I run PET-OMAD-S calculations in UPET 0.3.1 for 15 crystals of space group P3m1, and the table shows the resulting elastic constant C44, elastic constant C33 and density.

| crystal | C44 (GPa) | C33 (GPa) | density (g/cm³) |
|---|---|---|---|
| WSiN2 | 120 | 467.43 | 9.6 |
| HfTaWC3 | 213 | 464.05 | 14.5 |
| Zr3Ta2MoC6 | 196 | 434.38 | 9.6 |
| AlNiCu | 56 | 309.91 | 6.9 |
| TaWPC | 26 | 272.70 | 10.7 |
| Si3GeC2 | 47 | 205.69 | 3.9 |
| Al3BAs2P2 | 37 | 191.16 | 3.3 |
| Al6Sb2P3N | 23 | 156.46 | 3.4 |
| Zn6Te2SeS3 | 22 | 125.10 | 5.0 |
| AlGa2SbAs2 | 29 | 118.82 | 4.9 |
| In3As2P | 23 | 105.40 | 5.3 |
| SnPb2C | 2 | 81.27 | 9.0 |
| InB2Sb3 | 7 | 80.94 | 6.2 |
| SnPb3 | 9 | 55.23 | 7.7 |
| RbAu3IN | 10 | 14.01 | 7.8 |

The elastic constant C44 is highest for HfTaWC3, at 213 GPa, and lowest for SnPb2C, at 2 GPa. On the whole, the elastic constant C44 rises with the elastic constant C33: where the elastic constant C33 is higher, the elastic constant C44 tends to be higher too.

Against this tendency, SnPb2C has a higher elastic constant C33 than RbAu3IN (81.27 GPa against 14.01 GPa) and yet a lower elastic constant C44 (2 GPa against 10 GPa). The elastic constant C33 hardly separates WSiN2 (467.43 GPa) from HfTaWC3 (464.05 GPa), while the elastic constant C44 does: 120 GPa for WSiN2, 213 GPa for HfTaWC3. The mean elastic constant C44 is 145 GPa among the crystals that contain tantalum (there are 3) and 32 GPa among the others.